**Crystals that contain lutetium: minimum direct gaps**

The table below lists minimum direct gaps for 7 crystals that contain lutetium. These are calculated values, obtained with LDA using Elk 10.4.9. For the structures themselves, a relaxation with PBEsol was done first, and these calculations start from it. The mean atomic mass column comes from the chemical formula alone, not from the calculations.

| crystal | structure | minimum direct gap (eV) | mean atomic mass (u) |
|---|---|---|---|
| LuAlO3 | R3c | 5.10 | 50 |
| LuOF | R-3m | 4.99 | 70 |
| LaLuO3 | P3m1 | 4.28 | 72 |
| Ba2LuTaO6 | Fm-3m | 3.34 | 73 |
| Lu2SO2 | P-3m1 | 3.00 | 83 |
| RbLuS2 | R-3m | 2.82 | 81 |
| Lu2SeO2 | P-3m1 | 1.96 | 92 |

Of all the entries, LuAlO3 comes out with the largest minimum direct gap (5.10 eV) and Lu2SeO2 with the smallest (1.96 eV). In most cases, a crystal whose minimum direct gap is larger has a mean atomic mass that is lower. The trend does not hold everywhere. Lu2SO2 has a larger minimum direct gap than RbLuS2 (3.00 eV vs. 2.82 eV), and still its mean atomic mass (83 u) is higher than that of RbLuS2 (81 u).